## Crystals that contain sulfur: band gaps

For 11 crystals that contain sulfur the table gives band gaps. The numbers were calculated with PBEsol, run in FLEUR. The atoms sit where a prior r2SCAN relaxation put them. Unlike the other columns, the mean atomic mass is fixed by the formula rather than calculated.

| crystal | structure | mean atomic mass (u) | band gap (eV) |
|---|---|---|---|
| Sc2SeS | R-3m | 50 | 0.000 |
| CuSbS2 | R3m | 62 | 0.000 |
| Ba2HfS4 | I4/mmm | 83 | 0.769 |
| OsS2 | Pnnm | 85 | 0.158 |
| Y2Tl2S3O | Pm | 87 | 1.335 |
| GeSnTeS | R3m | 88 | 0.402 |
| CsLuS2 | R-3m | 93 | 1.942 |
| InAuS2 | R-3m | 94 | 0.672 |
| CdSnTeS | R3m | 98 | 0.000 |
| Hg2SnPbS4 | Cmmm | 107 | 0.000 |
| CdPb3Te2SeS | P1 | 138 | 0.520 |

Knowing the band gap here tells you little about the mean atomic mass.